We computed density, elastic constant C44, shear modulus and bulk modulus with PW91 in SIESTA for 6 crystals that contain nitrogen, and the table gives the results.

```
crystal,structure,density (g/cm³),C44 (GPa),shear modulus (GPa),bulk modulus (GPa)
YGaN2,P-4m2,5.123,36,36,122.4
MgSiN2,I-42d,3.056,160,94,167.9
ZrN,rock salt,7.151,121,150,252.7
HfN,rock salt,13.599,121,157,273.9
TiWCN,R3m,10.437,160,167,296.0
TiN,rock salt,5.326,166,188,278.0
```

The bulk modulus and the density tend to go up together: where the bulk modulus is higher, the density is mostly higher as well. Look at MgSiN2 and YGaN2 to see that the rule is not strict: MgSiN2 has a higher bulk modulus (167.9 GPa against 122.4 GPa), but a lower density (3.056 g/cm³ against 5.123 g/cm³). Looking at the density, HfN sits at the top with 13.599 g/cm³, while MgSiN2 is at the bottom with 3.056 g/cm³.

As a rule, PW91 overestimates volumes slightly and so underestimates densities slightly.